# Calculated formation energy and band gap on the k-point mesh for crystals that contain oxygen

The table lists formation energy and band gap on the k-point mesh for 11 crystals that contain oxygen, calculated at the PBE+U level with VASP 6.6.1. Zero stands for any gap under 0.1 eV. The formula alone fixes the mean atomic mass, so this column is not a computed result.

| crystal | structure | mean atomic mass (u) | formation energy (eV/atom) | gap on the k-point mesh (eV) |
|---|---|---|---|---|
| MnAl2BiO6 | R3 | 41.39 | −2.50 | 0.0 |
| Ba2Mn6O13 | C2/m | 38.68 | −2.18 | 0.0 |
| MnZnTe3O8 | C2 | 48.55 | −1.67 | 2.6 |
| MgFeBO4 | Pnma | 22.14 | −2.56 | 2.0 |
| Cr2O3F | Amm2 | 28.50 | −2.32 | 0.0 |
| Ca3MnRhO6 | C2/c | 34.01 | −2.56 | 0.5 |
| BaSmNi2O5 | P4/mmm | 53.90 | −2.30 | 0.0 |
| SrV2Bi2O7 | R32 | 59.95 | −2.17 | 1.6 |
| LiCo5O8 | Pmna | 30.69 | −1.41 | 0.8 |
| Mn4Al6WO16 | I-4 | 30.42 | −2.81 | 3.1 |
| VAgBiO4 | P4_322 | 61.68 | −1.60 | 0.3 |

In this set, mean atomic masses and band gaps on the k-point mesh vary without any clear connection. The mean atomic mass barely separates LiCo5O8 (30.69 u) from Mn4Al6WO16 (30.42 u). The band gap on the k-point mesh does: 0.8 eV against 3.1 eV.